### Calculated band gap and density for crystals of space group C2/c

This table collects 13 crystals of space group C2/c. Their band gap and density were calculated with VASP 6.6.1 at the PBE level.

```
crystal	band gap (eV)	density (g/cm³)
TaNbW2	0.00	15.68
Hf2TiN3	0.00	11.16
Ga	0.00	6.04
HfTi2N3	0.00	8.43
KFeTe2	0.23	4.31
SiGe	0.56	3.81
SnO2	1.00	4.93
GeSnO3	1.39	5.15
SrNiSi2O6	1.49	4.19
ScInN2	1.55	6.33
AuAsO4	1.79	5.58
BaSrZrHfO6	3.58	6.76
ScTaO4	3.75	7.07
```

We see no clear connection between density and band gap across these crystals.